The values in this table were calculated, not taken from elsewhere: volume per atom, density and formation energy for 8 crystals of space group Fm-3m, from PET-MAD-S 1.6+D3(BJ) runs in UPET.

```json
[
  {"crystal": "Ba6BiAsN2", "volume per atom (Å³)": 31.771, "density (g/cm³)": 5.937, "formation energy (eV/atom)": -1.03},
  {"crystal": "Na2TaNbS6", "volume per atom (Å³)": 22.189, "density (g/cm³)": 3.833, "formation energy (eV/atom)": -1.09},
  {"crystal": "Cs2AgSbI6", "volume per atom (Å³)": 42.080, "density (g/cm³)": 4.960, "formation energy (eV/atom)": -1.18},
  {"crystal": "K2TaNbS6", "volume per atom (Å³)": 22.569, "density (g/cm³)": 4.006, "formation energy (eV/atom)": -1.28},
  {"crystal": "Cs2SnI6", "volume per atom (Å³)": 43.030, "density (g/cm³)": 4.914, "formation energy (eV/atom)": -1.34},
  {"crystal": "Cs2AgSbBr6", "volume per atom (Å³)": 34.549, "density (g/cm³)": 4.686, "formation energy (eV/atom)": -1.42},
  {"crystal": "Cs2AgSbCl6", "volume per atom (Å³)": 30.142, "density (g/cm³)": 3.901, "formation energy (eV/atom)": -1.58},
  {"crystal": "Cs2GeCl6", "volume per atom (Å³)": 29.355, "density (g/cm³)": 3.464, "formation energy (eV/atom)": -1.74}
]
```

Crystals with a larger volume per atom mostly had a higher density as well. This did not hold for Cs2SnI6 compared with Ba6BiAsN2. With a larger volume per atom of 43.030 Å³ against 31.771 Å³, Cs2SnI6 still had a lower density, 4.914 g/cm³ against 5.937 g/cm³. The relation used was simple: density is mean atomic mass over volume per atom, and with u and Å³ as units the factor 1.6605 turns it into g/cm³. The calculations did not establish that every crystal here can be made. Several are known only on paper.